Table of mean nearest-neighbour distance, electron affinity and ionisation energy for sheets that contain niobium

In the following table, 6 sheets that contain niobium are compared by their mean nearest-neighbour distance, electron affinity and ionisation energy, as calculated with r2SCAN in VASP.

| crystal | mean nearest-neighbour distance (Å) | electron affinity (eV) | ionisation energy (eV) |
|---|---|---|---|
| NbS2Cl2 | 2.33 | 4.0 | 5.9 |
| Nb2WSe6 | 2.57 | 5.4 | 5.6 |
| Nb2WMoSe8 | 2.55 | 5.6 | 5.6 |
| NbIBrO | 2.30 | 4.5 | 5.6 |
| NbS2Br2 | 2.39 | 4.0 | 5.9 |
| NbS2I2 | 2.49 | 4.0 | 5.8 |

For the 3 crystals that contain sulfur, the mean electron affinity comes to 4.0 eV, whereas the other crystals average 5.2 eV. Across the table, the ionisation energy is usually lower where the electron affinity is larger.